Listed here are 11 point defects in crystals that contain tellurium together with their distance to the site's neighbours and maximum gap near the Fermi level. The calculations used rVV10 as implemented in the unnamed code.

| crystal | crystal structure | defect | mean distance to neighbours (Å) | max. gap near the Fermi level (eV) |
|---|---|---|---|---|
| W3MoTe8 | P-6m2 | 4.17% As | 2.5654 | 0.34 |
| WTeSe | P6_3mc | Cl-doped, cell of 24 atoms | 2.5792 | 0.58 |
| W2Mo2TeSe7 | Cm | As-doped, cell of 48 atoms | 2.5916 | 0.77 |
| Bi2Te3 | R-3m | S-doped, cell of 35 atoms | 2.8161 | 0.30 |
| WMoTe4 | P-3m1 | Bi-doped, cell of 36 atoms | 2.9136 | 0.63 |
| WMo3Te4Se4 | P3m1 | Bi-doped, cell of 36 atoms | 2.9245 | 0.36 |
| GeSb2Te4 | R3m | Y-doped, cell of 28 atoms | 3.1001 | 0.29 |
| Sb2Te3 | R-3m | 12.5% Cu | 3.1582 | 0.32 |
| Y2Ge2Te5 | P-3m1 | Sn-doped, cell of 36 atoms | 3.1689 | 0.86 |
| Ge2Sb2Te5 | P-3m1 | 12.5% Pb | 3.2322 | 0.36 |
| YGe2SbTe5 | P3m1 | 14.3% Pb | 3.2616 | 0.60 |

In this table, maximum gap near the Fermi level and distance to the site's neighbours show no clear relation. The largest maximum gap near the Fermi level in the table belongs to Sn-doped Y2Ge2Te5, at 0.86 eV, and the smallest to Y-doped GeSb2Te4, at 0.29 eV.